# Maximum atomic spin moment, volume per atom and density of crystals that contain indium

The table below lists the maximum atomic spin moment, volume per atom and density of 9 crystals that contain indium, as calculated with PBEsol in the unnamed plane-wave code. The mean atomic mass in the table is not a result of the calculations but follows directly from the chemical formula.

| crystal | structure | max. spin moment of an atom (μB) | mean atomic mass (u) | volume per atom (Å³) | density (g/cm³) |
|---|---|---|---|---|---|
| In2CoF4 | I4/mmm | 2.5 | 52 | 16.056 | 5.386 |
| Eu3In2O5F2 | I4/mmm | 6.9 | 67 | 15.351 | 7.243 |
| InFe3CoIr3 | Pmmm | 2.9 | 115 | 13.519 | 14.094 |
| InFeCo2 | Heusler | 2.8 | 72 | 12.732 | 9.407 |
| TiInCo2N | P4/mmm | 0.9 | 59 | 12.084 | 8.095 |
| AlInFe2Co4 | R-3m | 2.7 | 61 | 11.949 | 8.498 |
| InFe3Co4 | Pmmm | 2.8 | 65 | 11.940 | 9.006 |
| AlInCu2O5 | P6_3/mmc | 0.6 | 39 | 11.201 | 5.747 |
| InNi2PO6 | R3 | 1.4 | 36 | 9.611 | 6.206 |

Of all entries, the maximum atomic spin moment is largest for Eu3In2O5F2 and smallest for AlInCu2O5, the values being 6.9 μB and 0.6 μB respectively. Taken as a whole, the data suggest that a higher mean atomic mass is usually accompanied by a larger maximum atomic spin moment. One departure from this pattern concerns InFe3CoIr3 and Eu3In2O5F2. The mean atomic mass of InFe3CoIr3 is higher (115 u against 67 u), while its maximum atomic spin moment is smaller (2.9 μB against 6.9 μB).